Reading a table of minimum direct gap, maximum zone-centre phonon frequency without LO shift and mean nearest-neighbour distance for crystals that contain beryllium

We calculated the minimum direct gap, maximum zone-centre phonon frequency without LO shift and mean nearest-neighbour distance of 6 crystals that contain beryllium with SCAN, running the calculations in VASP. The table gathers the results.

\begin{tabular}{lrrrr}
\hline
crystal & structure & minimum direct gap (eV) & max. phonon at Γ, no LO shift (cm⁻¹) & mean nearest-neighbour distance (Å) \\
\hline
BeO & zinc blende & 8.55 & 718.73 & 1.64 \\
MgBe2P2 & P-3m1 & 3.13 & 531.47 & 2.29 \\
BeTe & zinc blende & 3.98 & 468.37 & 2.44 \\
BeS & zinc blende & 6.27 & 550.70 & 2.10 \\
BeSe & zinc blende & 5.02 & 502.61 & 2.23 \\
MgBe2As2 & P-3m1 & 2.82 & 478.10 & 2.38 \\
\hline
\end{tabular}

For minimum direct gap, the table runs from 2.82 eV for MgBe2As2 up to 8.55 eV for BeO. A crystal with a larger mean nearest-neighbour distance will, more often than not, have a smaller minimum direct gap.

Not every pair follows this rule. BeTe has a larger mean nearest-neighbour distance than MgBe2P2 (2.44 Å against 2.29 Å), yet its minimum direct gap is larger: 3.98 eV against 3.13 eV. In BeO 8.55 eV, BeS 6.27 eV, BeSe 5.02 eV, BeTe 3.98 eV, a single element is replaced by the next one down its group each time, and the minimum direct gap goes down with each replacement.